Calculations with PET-OMat-S in UPET give the mean nearest-neighbour distance and density of the 12 crystals of space group Pmc2_1 listed in the table below. One column stands apart: the mean atomic mass is fixed by the formula and is not a result of the calculations.

```
crystal  mean nearest-neighbour distance (Å)  mean atomic mass (u)  density (g/cm³)
ZrNiGe2                                2.512                    74             7.34
Ni2SiGe                                2.321                    55             7.03
Zn2SeS                                 2.394                    60             4.59
ZrSiC2                                 1.960                    36             4.56
FeNiGe2                                2.353                    65             8.03
Cd2SeS                                 2.603                    84             4.98
In2AsP                                 2.607                    84             4.97
MgSnO2                                 1.998                    44             4.16
Hg2SeS                                 2.632                   128             7.36
AlInAs2                                2.529                    73             4.59
NiPtGe2                                2.425                   100            10.87
GaAlAs2                                2.481                    62             4.32
```

The mean nearest-neighbour distance spans a range from 1.960 Å for ZrSiC2 up to 2.632 Å for Hg2SeS. As a broad tendency, the crystals with the higher mean atomic mass are also those with the larger mean nearest-neighbour distance, but the tendency admits exceptions. Exceptions exist, and NiPtGe2 and AlInAs2 provide one. Although NiPtGe2 has the higher mean atomic mass of the two, 100 u against 73 u, its mean nearest-neighbour distance of 2.425 Å is smaller than that of AlInAs2, 2.529 Å. Along the series Zn2SeS 2.394 Å, Cd2SeS 2.603 Å, Hg2SeS 2.632 Å, in which a single element moves down its group, the mean nearest-neighbour distance goes up with every step.